# Calculated volume per atom, formation energy and density for crystals that contain strontium

This table contains 6 crystals that contain strontium with their volume per atom, formation energy and density, calculated with BLYP+D3(BJ) in SIESTA 5.4.2. The column for mean atomic mass is computed from the formula alone.

```
crystal       structure  volume per atom (Å³)  formation energy (eV/atom)  density (g/cm³)  mean atomic mass (u)
Sr6GeCO2           Imm2                  23.6                       -1.51              4.5                 64.24
SrCaH4           Pmc2_1                  12.7                       -0.87              2.9                 21.96
Sr6GeSnO2          Imm2                  25.9                       -1.87              4.8                 74.91
Sr6SiGeO2          Imm2                  25.1                       -1.78              4.3                 65.84
Sr2Si      antifluorite                  35.5                       -0.54              3.2                 67.78
Sr2PI              R-3m                  33.4                       -1.93              4.1                 83.28
```

The largest value of formation energy belongs to Sr2Si (-0.54 eV/atom), the smallest to Sr2PI (-1.93 eV/atom). The data show a general tendency for formation energy to fall as mean atomic mass rises. The tendency does not hold for Sr2Si compared with Sr6GeCO2. Although Sr2Si has the higher mean atomic mass (67.78 u, against 64.24 u for Sr6GeCO2), its formation energy of -0.54 eV/atom is higher than the -1.51 eV/atom of Sr6GeCO2. Crystals that contain germanium (3 entries) have a mean formation energy of -1.72 eV/atom, the others one of -1.11 eV/atom.